Values of band gaps for crystals that contain oxygen

Calculated band gaps are given here for 9 crystals that contain oxygen. The method is PBEsol, and the program is GPAW. These calculations start from structures relaxed with PBE. The mean atomic mass is taken from the formula, not from the calculations.

\begin{tabular}{lrrr}
\hline
crystal & structure & band gap (eV) & mean atomic mass (u) \\
\hline
YAgO2 & P-6m2 & 0.000 & 57.2 \\
Fe3GeS4O & P-6m2 & 0.000 & 42.7 \\
HfTi2GeO8 & P422 & 0.386 & 39.6 \\
TaGaSn2O6 & P4/mmm & 1.477 & 58.4 \\
Sr3HfSn2O9 & P4/mmm & 1.593 & 54.9 \\
SiSn3O8 & C2 & 2.172 & 42.7 \\
ScBiO3 & Cm & 2.331 & 60.4 \\
AlGaO3 & R3 & 3.632 & 28.9 \\
HfO2 & P4\_2/nmc & 4.568 & 70.2 \\
\hline
\end{tabular}

No clear link between the mean atomic mass and the band gap appears in these data.

The band gaps here come from PBEsol. Such values are usually smaller than measured ones.